Calculated change in volume per atom, substitution energy and density of states near the Fermi level for point defects in crystals that contain carbon

The table lists change in volume per atom, substitution energy and density of states near the Fermi level for 8 point defects in crystals that contain carbon. All values were calculated with r2SCAN in VASP.

| crystal | crystal structure | defect | change in volume (%) | substitution energy (eV) | DOS within 0.4 eV of the Fermi level (states/eV per atom) |
|---|---|---|---|---|---|
| MoC | P6_3/mmc | Ti-doped, cell of 32 atoms | 0.23 | 0.23 | 0.5 |
| TiTaCN | R3m | Se-doped, cell of 28 atoms | 5.25 | 3.48 | 0.4 |
| Nb2AsC | P6_3/mmc | P-doped, cell of 32 atoms | -0.62 | -0.45 | 0.3 |
| Cr2AlC | P6_3/mmc | Sn-doped, cell of 32 atoms | 1.70 | 1.30 | 0.8 |
| ZrAlWC | P-6m2 | Ta-doped, cell of 32 atoms | -1.13 | 0.26 | 0.5 |
| TiC | rock salt | Mo-doped, cell of 32 atoms | -0.09 | 1.43 | 0.2 |
| Si5C | P-6m2 | As-doped, cell of 36 atoms | 0.61 | 0.24 | 0.2 |
| Si2GeC | Pmm2 | B-doped, cell of 32 atoms | -3.19 | -0.68 | 0.1 |

Change in volume per atom and substitution energy tend to move together. Where the change in volume per atom is larger, the substitution energy is mostly higher. Ti-doped MoC goes against this. Its change in volume per atom is larger than that of Ta-doped ZrAlWC, 0.23 % against -1.13 %. Yet its substitution energy is lower: 0.23 eV against 0.26 eV. The largest change in volume per atom belongs to Se-doped TiTaCN (5.25 %). The smallest change in volume per atom belongs to B-doped Si2GeC (-3.19 %).

Each defect is neutral. The energies count atoms as exchanged with the pure elements.